For 7 point defects in crystals that contain hafnium I calculated density of states near the Fermi level and maximum atomic spin moment with PBE. The runs were done in VASP 6.6.1, and the results are in the table.

| crystal | crystal structure | defect | DOS within 0.4 eV of the Fermi level (states/eV per atom) | max. spin moment of an atom (μB) |
|---|---|---|---|---|
| HfVH4 | R-3m | V vacancy, cell of 23 atoms | 0.42 | 0.48 |
| HfCoNiSi2 | I-4m2 | Si-on-Ni antisite, cell of 25 atoms | 0.57 | 0.56 |
| HfFe2 | cubic Laves | Co-doped, cell of 24 atoms | 0.84 | 1.92 |
| HfTaCr4N6 | P3m1 | Hf-on-Ta antisite, cell of 48 atoms | 0.53 | 1.96 |
| HfNbAl6 | C2/m | Fe-doped, cell of 24 atoms | 0.39 | 2.33 |
| HfMnBe24 | C2/m | Zn-doped, cell of 26 atoms | 0.21 | 2.43 |
| ZrHfCrN3 | P3m1 | N interstitial, cell of 37 atoms | 0.28 | 2.44 |

Sorting by maximum atomic spin moment roughly reverses the order by density of states near the Fermi level, with a larger maximum atomic spin moment usually meaning a lower density of states near the Fermi level. The tendency breaks for Co-doped HfFe2 and the V vacancy in HfVH4. Although the maximum atomic spin moment of Co-doped HfFe2 (1.92 μB) is larger than that of the V vacancy in HfVH4 (0.48 μB), the density of states near the Fermi level of Co-doped HfFe2 (0.84 states/eV per atom) is higher than that of the V vacancy in HfVH4 (0.42 states/eV per atom).